**Log entry: defect formation energy and maximum gap near the Fermi level of copper interstitials**

I calculated the defect formation energy and maximum gap near the Fermi level of 6 copper interstitials with PBEsol in SIESTA, and the table below lists the results.

| crystal | crystal structure | defect | defect formation energy (eV) | max. gap near the Fermi level (eV) |
|---|---|---|---|---|
| Na3BrCl2 | P-6m2 | Cu interstitial, cell of 25 atoms | 3.83 | 2.3 |
| KH | rock salt | Cu interstitial, cell of 33 atoms | 2.08 | 2.1 |
| Pb3TeSeS | P3m1 | Cu interstitial, cell of 25 atoms | 1.33 | 0.4 |
| Pb5Te2Se3 | R-3m | Cu interstitial, cell of 31 atoms | 1.48 | 0.5 |
| HfC | zinc blende | Cu interstitial, cell of 33 atoms | −0.68 | 0.3 |
| Li2ZrF6 | P-31m | Cu interstitial, cell of 28 atoms | 5.07 | 2.0 |

The defect formation energy of the Cu interstitial in Li2ZrF6, 5.07 eV, is the highest defect formation energy here, while that of the Cu interstitial in HfC, −0.68 eV, is the lowest defect formation energy. The maximum gap near the Fermi level and the defect formation energy tend to rise together in this table, although a few rows break the pattern. One exception is the Cu interstitial in Na3BrCl2: its maximum gap near the Fermi level is larger than that of the Cu interstitial in Li2ZrF6 (2.3 eV against 2.0 eV), yet its defect formation energy is lower (3.83 eV against 5.07 eV). These are neutral defects, and their energies assume atoms are exchanged with the pure elements.